# Crystals of space group P6_3/mmc that contain oxygen: mean nearest-neighbour distance and band gap

The following table covers 13 crystals of space group P6_3/mmc that contain oxygen and gives their mean nearest-neighbour distance and band gap as calculated with PBE in SIESTA 5.4.2.

```
crystal  mean nearest-neighbour distance (Å)  band gap (eV)
GeO2                                  1.7502            1.8
K2CO3                                 1.8063            3.4
LuAlO3                                1.9489            3.3
YAlO3                                 1.9526            3.6
SnO2                                  1.9543            0.7
LuGaO3                                2.0168            2.1
MgO                                   2.0478            3.1
GaAuO2                                2.0546            0.0
InAuO2                                2.1180            0.0
TlAuO2                                2.1227            0.0
LaAuO2                                2.1425            2.8
BaReO3                                2.2043            0.0
InHgO2                                2.2576            0.0
```

A larger mean nearest-neighbour distance usually goes with a smaller band gap in this set. One exception is YAlO3 compared with GeO2. Its mean nearest-neighbour distance is larger (1.9526 Å against 1.7502 Å), while its band gap is larger (3.6 eV against 1.8 eV). TlAuO2 and LaAuO2 share almost the same mean nearest-neighbour distance (2.1227 Å, 2.1425 Å) and still differ clearly in band gap (0.0 eV, 2.8 eV).